This table collects 9 crystals of space group R3m together with their density of states near the Fermi level and Fermi velocity. The values come from calculations with r2SCAN+rVV10, run in VASP. The crystal structures themselves come from an earlier relaxation with PBEsol, a separate method. The mean atomic mass in the table is not a result of the calculations. It follows directly from the chemical formula.

| crystal | DOS within 0.2 eV of the Fermi level (states/eV per atom) | mean Fermi velocity (×10⁵ m/s) | mean atomic mass (u) |
|---|---|---|---|
| TiMoN2 | 0.519 | 2.50 | 42.96 |
| CoNi2Cu | 0.911 | 3.38 | 59.97 |
| CdRuAs2 | 0.809 | 3.63 | 90.83 |
| YAsTeSe | 0.335 | 4.16 | 92.60 |
| TiVCN | 0.397 | 4.51 | 31.21 |
| BSbN2 | 0.210 | 5.25 | 40.15 |
| Hg2PF | 0.201 | 5.61 | 112.79 |
| TiNbCN | 0.328 | 6.60 | 41.70 |
| TiTaCN | 0.317 | 7.04 | 63.71 |

Crystals with a higher density of states near the Fermi level mostly have a lower Fermi velocity. TiNbCN and BSbN2 go against this. With 0.328 states/eV per atom, TiNbCN has the higher density of states near the Fermi level (for BSbN2 it is 0.210 states/eV per atom), but the Fermi velocity of TiNbCN, 6.60 ×10⁵ m/s, is higher than that of BSbN2, 5.25 ×10⁵ m/s.